### Density of states near the Fermi level and density across a set of crystals that contain silicon

Here are the density of states near the Fermi level and density I got for 10 crystals that contain silicon. All values were calculated in GPAW with RPBE.

| crystal | structure | DOS within 0.2 eV of the Fermi level (states/eV per atom) | density (g/cm³) |
|---|---|---|---|
| CaSi2 | CdI2 type | 0.2 | 2.4 |
| Si3C | P-4m2 | 0.1 | 2.6 |
| SrSi2 | CdI2 type | 0.2 | 3.3 |
| BaSi2 | CdI2 type | 0.3 | 4.0 |
| Si2GeSn | R3m | 0.0 | 4.0 |
| RuSi2 | fluorite | 0.8 | 5.6 |
| ScIrSi3 | I4mm | 0.3 | 6.4 |
| SiPb3 | P3m1 | 0.4 | 7.1 |
| Fe3Si | Fm-3m | 0.8 | 7.1 |
| HfCoSi | half-Heusler | 1.3 | 8.9 |

In terms of density, HfCoSi was at the top with 8.9 g/cm³ and CaSi2 at the bottom with 2.4 g/cm³. There was a general tendency for a higher density to go with a higher density of states near the Fermi level. Si2GeSn and CaSi2 did not fit this. The density of Si2GeSn was higher (4.0 g/cm³ against 2.4 g/cm³), but its density of states near the Fermi level was lower, 0.0 states/eV per atom against 0.2 states/eV per atom. With only one element replaced by the next one down its group, the density went up each time (CaSi2 2.4 g/cm³, SrSi2 3.3 g/cm³, BaSi2 4.0 g/cm³).